Below are 13 crystals that contain zinc. For each, the elastic constant C33 and bulk modulus are given. The values come from PBE calculations in GPAW.

```
crystal,structure,C33 (GPa),bulk modulus (GPa)
BaZn2TeC,P3m1,110.6,51
ZnSiO3,R-3,278.8,184
Mn3Zn2Al,P4/mmm,135.8,114
Zn2SeS,P3m1,123.4,63
ZnPt,P4/mmm,209.3,175
ZnCd2S3,P3m1,105.4,58
ScZnInC2,P-4m2,195.5,92
ZnPd,P4/mmm,160.6,141
ZnSnSb2,I-42d,63.2,42
MgZnF4,P-42_1m,180.3,96
MgZn2CdO4,P3m1,190.1,110
ZnCd2Te3,P3m1,69.3,38
ZnS,wurtzite,137.0,70
```

ZnSiO3 has the highest bulk modulus in the table, 184 GPa. ZnCd2Te3 has the lowest bulk modulus, 38 GPa. As a rule, the bulk modulus is higher where the elastic constant C33 is higher. The rule is not strict. Compare ScZnInC2 and Mn3Zn2Al. The elastic constant C33 of ScZnInC2 is higher: 195.5 GPa against 135.8 GPa. But its bulk modulus is lower: 92 GPa against 114 GPa.